The table lists the density of states near the Fermi level, density and mean nearest-neighbour distance of 10 crystals of space group P4/mmm, calculated with r2SCAN in VASP.

<table>
<tr><th>crystal</th><th>DOS within 0.2 eV of the Fermi level (states/eV per atom)</th><th>density (g/cm³)</th><th>mean nearest-neighbour distance (Å)</th></tr>
<tr><td>InTl2Bi3</td><td>0.4</td><td>10.1</td><td>3.325</td></tr>
<tr><td>La2MgTlAg4</td><td>0.7</td><td>8.2</td><td>3.112</td></tr>
<tr><td>GaPt6Bi</td><td>0.5</td><td>18.4</td><td>2.769</td></tr>
<tr><td>CdPd5As</td><td>0.3</td><td>10.5</td><td>2.592</td></tr>
<tr><td>TaWGe2</td><td>0.7</td><td>12.2</td><td>2.586</td></tr>
<tr><td>Ga2NiPt</td><td>0.4</td><td>12.2</td><td>2.564</td></tr>
<tr><td>AlCo5Si4</td><td>0.1</td><td>6.8</td><td>2.369</td></tr>
<tr><td>Mg2ZnHgO4</td><td>0.1</td><td>7.0</td><td>2.233</td></tr>
<tr><td>LaMg2TaO6</td><td>0.2</td><td>5.0</td><td>2.202</td></tr>
<tr><td>CrMoO6</td><td>0.5</td><td>4.0</td><td>1.833</td></tr>
</table>

Across the table, GaPt6Bi is at the top end of the density range with 18.4 g/cm³, and CrMoO6 is at the bottom end with 4.0 g/cm³. Ranked by density, the crystals largely follow the same ranking in mean nearest-neighbour distance, but the match is not exact. Ga2NiPt is an exception to this: its density is higher than that of La2MgTlAg4 (12.2 g/cm³ against 8.2 g/cm³), yet its mean nearest-neighbour distance is smaller (2.564 Å against 3.112 Å). Crystals that contain oxygen, 3 in total, average 5.3 g/cm³ in density, compared with 11.2 g/cm³ for the remaining ones.